With r2SCAN+rVV10 in the unnamed plane-wave code, we calculate the change in volume per atom, density of states near the Fermi level and substitution energy of 7 nickel-doped crystals that contain palladium and list them below.

| crystal | crystal structure | defect | change in volume (%) | DOS within 0.4 eV of the Fermi level (states/eV per atom) | substitution energy (eV) |
|---|---|---|---|---|---|
| Pd2Si | P-62m | Ni-doped, cell of 27 atoms | −1.203 | 0.217 | 0.3 |
| In7Pd3 | Im-3m | Ni-doped, cell of 40 atoms | −0.800 | 0.218 | 1.0 |
| AlPd | P2_13 | Ni-doped, cell of 32 atoms | −0.939 | 0.265 | 0.8 |
| Cu4Pd | C2/m | Ni-doped, cell of 30 atoms | −1.325 | 0.331 | 0.5 |
| Au2PdSn3 | R-3c | Ni-doped, cell of 24 atoms | −1.171 | 0.352 | 0.8 |
| Y3Pd4 | R-3 | Ni-doped, cell of 28 atoms | −0.556 | 0.486 | 1.3 |
| InPd3 | I4/mmm | Ni-doped, cell of 32 atoms | −0.768 | 0.536 | 0.7 |

On the whole, the crystals with the higher substitution energy also have the larger change in volume per atom. Ni-doped AlPd and Ni-doped InPd3 break the tendency. The substitution energy is higher for Ni-doped AlPd (0.8 eV, against 0.7 eV), while the change in volume per atom is smaller for Ni-doped AlPd (−0.939 %, against −0.768 %).

All defects here carry no charge. We compute their energies for atoms exchanged with the pure elements.